# A table of band gap and density for crystals that contain tellurium

Here we summarize SOGGA calculations in VASP 6.6.1 of the band gap and density for 16 crystals that contain tellurium.

| crystal | structure | band gap (eV) | density (g/cm³) |
|---|---|---|---|
| NaGa2AgTe4 | I-4 | 0.8 | 5.18 |
| HgTe | zinc blende | 0.0 | 7.99 |
| Sn3Te2Se | P-3m1 | 0.0 | 6.62 |
| Mg2Zn3TeSe4 | R3m | 0.5 | 4.61 |
| ZnTe | zinc blende | 1.3 | 5.81 |
| ZnTe | rock salt | 0.0 | 7.21 |
| PdTe | NiAs type | 0.0 | 9.39 |
| Cu2HgPbTe4 | I-42m | 0.0 | 7.26 |
| LiCuHgPbTe4 | I-4 | 0.0 | 6.60 |
| MgHgTe2 | P-4m2 | 0.6 | 5.93 |
| GaAgTe2 | I-42d | 0.3 | 6.11 |
| Cu2HgSiTe4 | Pmn2_1 | 0.2 | 6.67 |
| ZnCuTe2 | P3m1 | 0.0 | 6.23 |
| ZnCdTeSe | Pmm2 | 0.5 | 5.77 |
| TeO3 | R-3c | 1.4 | 6.29 |
| ZnTe | P6_422 | 0.5 | 6.48 |

In this table, PdTe has the highest density, at 9.39 g/cm³, and Mg2Zn3TeSe4 the lowest, at 4.61 g/cm³. The density and the band gap tend to move in opposite directions, so a higher density usually comes with a smaller band gap. Compare TeO3 and Mg2Zn3TeSe4. The density is higher for TeO3 (6.29 g/cm³ against 4.61 g/cm³), but the band gap of TeO3 is larger (1.4 eV against 0.5 eV), contrary to the trend.